Here we compare 10 crystals that contain phosphorus in terms of their mean nearest-neighbour distance and formation energy. The values were computed with MACE-MPA-0, using MACE 0.3.16. Only the mean atomic mass is not a calculated quantity here. It is determined by the chemical formula.

```json
[
  {"crystal": "RbPH2O4 (P2_1/c)", "mean nearest-neighbour distance (Å)": 1.4617, "mean atomic mass (u)": 22.8, "formation energy (eV/atom)": -2.0086},
  {"crystal": "Sc2AlGa3P3N3 (Cm)", "mean nearest-neighbour distance (Å)": 2.0658, "mean atomic mass (u)": 38.4, "formation energy (eV/atom)": -0.7977},
  {"crystal": "CeRuPO (P4/nmm)", "mean nearest-neighbour distance (Å)": 2.3367, "mean atomic mass (u)": 72.0, "formation energy (eV/atom)": -2.1210},
  {"crystal": "Al4GaP5 (R3m)", "mean nearest-neighbour distance (Å)": 2.3774, "mean atomic mass (u)": 33.3, "formation energy (eV/atom)": -0.5919},
  {"crystal": "Al5As4P (I-4)", "mean nearest-neighbour distance (Å)": 2.4289, "mean atomic mass (u)": 46.6, "formation energy (eV/atom)": -0.5161},
  {"crystal": "GaTlAsP (I-4m2)", "mean nearest-neighbour distance (Å)": 2.4939, "mean atomic mass (u)": 95.0, "formation energy (eV/atom)": -0.0819},
  {"crystal": "Nb3AsP2 (Cm)", "mean nearest-neighbour distance (Å)": 2.5323, "mean atomic mass (u)": 69.3, "formation energy (eV/atom)": -0.8682},
  {"crystal": "Ti2Pb2P3Cl3 (P-6m2)", "mean nearest-neighbour distance (Å)": 2.6283, "mean atomic mass (u)": 70.9, "formation energy (eV/atom)": -0.6290},
  {"crystal": "Sr2Pd4SbAs2P (P4mm)", "mean nearest-neighbour distance (Å)": 2.7026, "mean atomic mass (u)": 90.3, "formation energy (eV/atom)": -0.7695},
  {"crystal": "Sc2PI3 (P4/mmm)", "mean nearest-neighbour distance (Å)": 2.8367, "mean atomic mass (u)": 83.6, "formation energy (eV/atom)": -0.9422}
]
```

In this set, no crystal exceeds GaTlAsP in formation energy (-0.0819 eV/atom), and none falls below CeRuPO (-2.1210 eV/atom). Knowing the formation energy of a crystal here tells us little about its mean nearest-neighbour distance, since the two do not appear to be related in any clear way.